The table below lists the minimum optical phonon frequency, Debye temperature and density of 8 crystals of space group I-4m2, all calculated with PET-OMAD-S in UPET.

| crystal | min. optical phonon at Γ (cm⁻¹) | elastic Debye temperature (K) | density (g/cm³) |
|---|---|---|---|
| GaIn2N3 | 98.1 | 417.9 | 6.73 |
| Ga3BiP2 | 54.3 | 267.5 | 5.67 |
| AlIn6Sb7 | 29.5 | 203.2 | 5.51 |
| GaIn2As3 | 50.3 | 250.4 | 5.50 |
| MgCd2Te3 | 33.6 | 157.1 | 5.15 |
| Al2InAs2N | 56.7 | 334.0 | 4.82 |
| GaIn2P3 | 63.0 | 315.6 | 4.61 |
| BaMgAl3 | 108.3 | 351.9 | 3.29 |

There is a general tendency for the Debye temperature to be higher where the minimum optical phonon frequency is higher, with some exceptions. This does not hold for MgCd2Te3 and AlIn6Sb7: the minimum optical phonon frequency of MgCd2Te3 is higher (33.6 cm⁻¹ compared with 29.5 cm⁻¹), but its Debye temperature is lower, 157.1 K against 203.2 K.